## A table of Poisson's ratio, volume per atom, Debye temperature and electronic permittivity for crystals of space group P-31m

For 6 crystals of space group P-31m, we calculate the Poisson's ratio, volume per atom, Debye temperature and electronic permittivity with PBEsol, running the calculations in the unnamed plane-wave code, and collect the results in the table below.

```
crystal	Poisson's ratio	volume per atom (Å³)	elastic Debye temperature (K)	electronic relative permittivity
MgSn2Br6	0.35	30.66	166	5.51
MgPb2Br6	0.34	31.60	153	5.00
ThZr2O6	0.32	14.06	443	4.75
ThHf2O6	0.32	13.92	388	4.57
SrBi2O6	0.30	15.95	300	4.46
ThSn2O6	0.33	13.84	409	4.30
```

- The volume per atom ranges from 13.84 Å³ for ThSn2O6 up to 31.60 Å³ for MgPb2Br6.
- The table shows an opposing tendency: a higher Debye temperature usually goes with a smaller volume per atom.
- With a Debye temperature of 443 K, ThZr2O6 outranks ThHf2O6 at 388 K. Its volume per atom, however, comes out larger: 14.06 Å³ for ThZr2O6 against 13.92 Å³ for ThHf2O6.
- The 3 crystals that contain thorium have a mean volume per atom of 13.94 Å³, while the others average 26.07 Å³.